For 8 crystals that contain sulfur, elastic constant C33, minimum direct gap and density were calculated with VASP at the PBEsol level, and the results are collected below.

```json
[
  {"crystal": "Be3Cd3Se5S (P3m1)", "C33 (GPa)": 147.4, "minimum direct gap (eV)": 1.1, "density (g/cm³)": 5.04},
  {"crystal": "Sr2Cu2SeSF2 (P4mm)", "C33 (GPa)": 94.7, "minimum direct gap (eV)": 1.5, "density (g/cm³)": 5.51},
  {"crystal": "AlGaAg2S4 (I-4)", "C33 (GPa)": 87.0, "minimum direct gap (eV)": 1.4, "density (g/cm³)": 4.40},
  {"crystal": "YAgS2 (R-3m)", "C33 (GPa)": 86.9, "minimum direct gap (eV)": 2.0, "density (g/cm³)": 5.33},
  {"crystal": "LiAg2PS4 (I-42m)", "C33 (GPa)": 70.8, "minimum direct gap (eV)": 1.8, "density (g/cm³)": 3.86},
  {"crystal": "Li2CuPS4 (I-4)", "C33 (GPa)": 61.7, "minimum direct gap (eV)": 2.1, "density (g/cm³)": 2.69},
  {"crystal": "BaNa2SiS4 (I-42m)", "C33 (GPa)": 56.8, "minimum direct gap (eV)": 2.9, "density (g/cm³)": 2.94},
  {"crystal": "B2S3 (P3_121)", "C33 (GPa)": 43.8, "minimum direct gap (eV)": 2.0, "density (g/cm³)": 2.24}
]
```

Looking across the table, density and elastic constant C33 tend to rise together, although the trend is not strict. The trend does not hold for Sr2Cu2SeSF2 and Be3Cd3Se5S. Although Sr2Cu2SeSF2 has the higher density (5.51 g/cm³ against 5.04 g/cm³), its elastic constant C33 is lower: 94.7 GPa against 147.4 GPa. At 147.4 GPa, the elastic constant C33 of Be3Cd3Se5S is the highest in the set, while B2S3 comes lowest with 43.8 GPa.